The table lists change in volume per atom and distance to the site's neighbours for 18 point defects in crystals that contain platinum. All values were calculated with r2SCAN+D3(BJ) in VASP.

| crystal | crystal structure | defect | change in volume (%) | mean distance to neighbours (Å) |
|---|---|---|---|---|
| Pt2Se3S | Pm | 25% Sb | 6.03 | 2.66 |
| Pt5Te2Se8 | P3m1 | Sb-doped, cell of 45 atoms | -0.46 | 2.64 |
| ZrTiPt2Te8 | P2/m | 6.25% Bi | 0.48 | 2.77 |
| Pt3TeSe4S | Cm | Bi-doped, cell of 27 atoms | 1.06 | 2.75 |
| PtTe2 | CdI2 type | Bi-doped, cell of 27 atoms | 0.31 | 2.79 |
| Hf2PtS6 | P-3m1 | I-doped, cell of 36 atoms | 2.14 | 2.92 |
| PtSe2 | CdI2 type | 16.7% P | -6.24 | 2.38 |
| Pt3TeSe5 | P3m1 | 5% Cl | 0.27 | 2.59 |
| ZrPtTeSe3 | P3m1 | S-doped, cell of 24 atoms | -1.84 | 2.40 |
| PtSnSe4 | P2/m | In-doped, cell of 24 atoms | -2.96 | 2.73 |
| Pt3Te2Se2S2 | P3m1 | N-doped, cell of 36 atoms | -2.17 | 2.22 |
| PtS2 | CdI2 type | 25% V | -1.62 | 2.39 |
| Pt3SnSe6S2 | P3m1 | 4.17% Cl | 0.37 | 2.56 |
| PtSeS | P-3m1 | In-doped, cell of 24 atoms | -0.48 | 2.63 |
| PtTeSe | P3m1 | Rh-doped, cell of 27 atoms | -0.39 | 2.57 |
| Pt4Se5S3 | P3m1 | P-doped, cell of 36 atoms | -3.00 | 2.39 |
| Pt4Te3Se3S2 | P3m1 | 25% Cl | 0.49 | 2.68 |
| TiPtTe2Se2 | P-3m1 | Al-doped, cell of 24 atoms | 1.10 | 2.70 |

I-doped Hf2PtS6 has the largest distance to the site's neighbours in the table, at 2.92 Å. N-doped Pt3Te2Se2S2 has the smallest, at 2.22 Å. The change in volume per atom and the distance to the site's neighbours tend to rise together. The tendency does not hold for Pt3SnSe6S2 with 4.17% Cl and In-doped PtSnSe4. Pt3SnSe6S2 with 4.17% Cl has a larger change in volume per atom (0.37 % vs. -2.96 %). Its distance to the site's neighbours is nonetheless smaller (2.56 Å vs. 2.73 Å).